## The band gap and ionisation energy of films that contain tin

We look at the band gap and ionisation energy of 12 films that contain tin. The numbers are calculated, not measured. The method is LDA, and the program is GPAW. These calculations use structures that were relaxed with PBEsol.

```
crystal            crystal structure                     film  band gap (eV)  ionisation energy (eV)
SnO2(100)                   P4_2/mnm                    9.5 Å            1.4                     8.2
SnSiO4(100)                  P-42_1m                    6.7 Å            1.7                     7.8
Hf3Sn2O10(100)                     –   9 Å, Sn at the surface            0.4                     5.9
Mg2Zn3SnO6(10-10)                  –  10 Å, Sn at the surface            1.2                     5.6
SnS(010)                        Pnma                   10.0 Å            0.8                     5.2
SnPbTeSe(11-20)                  R3m                    8.8 Å            0.7                     4.8
Be5Sn5Sb4P6(110)                   –  10 Å, Sb at the surface            0.5                     4.8
Si3GeSn2(100)                  I-4m2          6.2 Å, H-capped            1.0                     4.6
Ge2SnTe2Se(010)                   Cm                    4.2 Å            0.6                     4.6
GeSnTe2(010)                      Cm                    4.3 Å            0.6                     4.5
Sn2Pb3Te3Se2(010)               Imm2                    9.4 Å            0.4                     4.4
Mg2Sn(110)              antifluorite                    9.5 Å            0.3                     3.9
```

A larger band gap usually means a higher ionisation energy in this table. The link is a tendency, not an exact one. Si3GeSn2(100) and Hf3Sn2O10(100) do not fit the tendency. Si3GeSn2(100) has a larger band gap (1.0 eV, against 0.4 eV for Hf3Sn2O10(100)). Its ionisation energy is lower all the same (4.6 eV, against 5.9 eV). The 4 crystals that contain oxygen have a mean ionisation energy of 6.9 eV. The others have a mean of 4.6 eV. Of all crystals in the table, SnO2(100) has the highest ionisation energy, at 8.2 eV. The lowest ionisation energy belongs to Mg2Sn(110), at 3.9 eV.